Comparing densities among crystals that contain molybdenum

The table summarizes MACE-MPA-0 results from MACE for the densities of 10 crystals that contain molybdenum. The mean atomic mass is included for reference. It follows from the formula and is not an outcome of the calculations.

```
crystal      structure  density (g/cm³)  mean atomic mass (u)
AlCuMo            Imma             7.59                    62
MoSb2             Pnnm             7.92                   113
HfMo2SiC2         P3m1             9.08                    70
HfMoO5              Pm             5.78                    51
ZrTaNbMo3C6         Pm             8.99                    60
TiAu2MoO6       P4/mmm             8.47                    63
TiMoCN            P4mm             6.94                    42
Hf2WMo3N6         P3m1            11.78                    76
WMo               Imma            14.65                   140
TiIn2MoO6       P4/mmm             6.01                    47
```

At one end of the range sits WMo, with a density of 14.65 g/cm³. At the other end is HfMoO5, with 5.78 g/cm³. There is a general trend for the mean atomic mass to be higher where the density is higher. Still, there are departures from the trend, such as HfMo2SiC2 and MoSb2. Here HfMo2SiC2 has the higher density, at 9.08 g/cm³ against 7.92 g/cm³, while its mean atomic mass is lower, at 70 u against 113 u. Comparing MoSb2 with HfMo2SiC2, the first has the heavier atoms and yet the lower density. This is entirely down to the larger volume per atom, 23.7 Å³ against 12.9 Å³, since density is mean atomic mass over volume per atom. On average, the density comes to 6.75 g/cm³ for the 3 crystals that contain oxygen and to 9.56 g/cm³ for the others.